Calculations with HSE06@PBE in GPAW gave the minimum direct gaps of the 12 crystals that contain lutetium listed here. The geometries had been relaxed with a different method, PBE, prior to these calculations. The mean atomic mass required no calculation. It was determined from the formula of each crystal.

```
crystal    structure  mean atomic mass (u)  minimum direct gap (eV)
LuYAl2O6        Pmma                  41.4                    6.352
SrLuGaO4        I4mm                  56.6                    5.357
LuF3           P-3m1                  58.0                   10.143
LuIn3O6           Cm                  61.5                    3.134
Lu2GaInO6      P-6m2                  63.0                    3.981
NaLuS2          R-3m                  65.5                    4.435
La3LuO6         P3m1                  68.8                    5.984
Lu3GaO6           R3                  69.1                    5.632
LaLuO3          P3m1                  72.4                    6.070
LaLuO3          C2/m                  72.4                    5.783
LuClO         P4/nmm                  75.5                    6.395
Lu2O3           C2/m                  79.6                    5.977
```

LuF3 had the largest minimum direct gap in the table (10.143 eV), and LuIn3O6 had the smallest minimum direct gap (3.134 eV). No clear relation between mean atomic mass and minimum direct gap was seen in this table.